Calculated lattice parameter a, elastic constant C11 and Debye temperature for crystals with the Heusler structure that contain iron

This table holds calculated lattice parameter a, elastic constant C11 and Debye temperature for 10 crystals with the Heusler structure that contain iron. The method is SevenNet-l3i5, and the program is SevenNet 0.13.0.

```
crystal	a (Å)	C11 (GPa)	elastic Debye temperature (K)
ScTaFe2	6.15	253.90	311
FeRu2Bi	6.35	171.81	82
FeRu2Sn	6.18	256.52	293
TiTaFe2	6.03	260.36	296
TaAlFe2	5.91	327.27	382
CrAlFe2	5.67	247.60	435
FeRu2Pb	6.28	179.96	232
VAlFe2	5.71	271.86	421
TaFe2W	6.07	228.35	198
AlFe2Mo	5.85	272.47	380
```

Crystals with a higher Debye temperature mostly have a smaller lattice parameter a. Compare FeRu2Sn and TaFe2W. The Debye temperature of FeRu2Sn is higher, 293 K against 198 K, but its lattice parameter a is larger: 6.18 Å against 6.07 Å. The Debye temperature ranges from 82 K for FeRu2Bi up to 435 K for CrAlFe2.